The following 17 crystals that contain chromium were calculated with r2SCAN in VASP. The table gives their net spin moments per atom. Geometries come from a prior relaxation with PBE+U. The mean atomic mass is computed from the formula and is not an output of the calculations.

```
crystal              mean atomic mass (u)  net moment per atom (μB)
Li4MnCr3O8 (P-1)                    22.92                      0.06
Li3CrFe4O8 (C2/m)                   26.51                      0.13
Cr2OF5 (C2)                         26.87                      0.62
Na4CrNi3O8 (R-3m)                   28.00                      0.38
K2MnCrF8 (P2_1/c)                   28.09                      0.58
Cr2Co2O7 (Fdd2)                     30.35                      0.00
NbCr2O6 (Aea2)                      32.54                      0.56
Ca2CrCu2O5 (Cmmm)                   33.92                      0.00
Sr2Cr2SiO7 (P2_1)                   34.94                      0.00
CrCuGeO4 (P6_222)                   36.02                      0.43
Sr2CrGe2O8 (P4bm)                   38.50                      0.15
LuCr3CuO8 (P3m1)                    40.19                      0.46
CsCrSe2O6 (P6_3mc)                  43.88                      0.30
Nb2Cr2PbO9 (Cmc2_1)                 45.79                      0.43
Cs3Cr2F9 (P6_3/mmc)                 48.12                      0.00
Cr2AuO4 (spinel)                    52.14                      0.71
BaCr2Bi2O7 (C2)                     64.27                      0.00
```

No consistent trend links the net spin moment per atom to the mean atomic mass across these crystals.